## Crystals of the CsCl type that contain silver: calculated lattice parameter a, Fermi velocity, density and density of states near the Fermi level

For 8 crystals of the CsCl type that contain silver I computed the lattice parameter a, Fermi velocity, density and density of states near the Fermi level with MS2. The calculations were carried out in GPAW 26.7.0, and the table summarizes the results.

| crystal | a (Å) | mean Fermi velocity (×10⁵ m/s) | density (g/cm³) | DOS within 0.2 eV of the Fermi level (states/eV per atom) |
|---|---|---|---|---|
| ScAg | 3.41 | 5.238 | 6.42 | 0.7 |
| LaAg | 3.78 | 4.836 | 7.56 | 1.0 |
| LiAg | 3.12 | 10.306 | 6.25 | 0.3 |
| MgAg | 3.29 | 12.893 | 6.15 | 0.3 |
| ZnAg | 3.12 | 15.087 | 9.51 | 0.2 |
| AgHg | 3.35 | 14.319 | 13.66 | 0.3 |
| CdAg | 3.31 | 15.496 | 10.10 | 0.2 |
| AgRu | 3.11 | 3.765 | 11.58 | 1.4 |

Of the crystals in the table, AgHg has the highest density, 13.66 g/cm³, and MgAg has the lowest, 6.15 g/cm³. Knowing the Fermi velocity of a crystal here gives no clear indication of its density.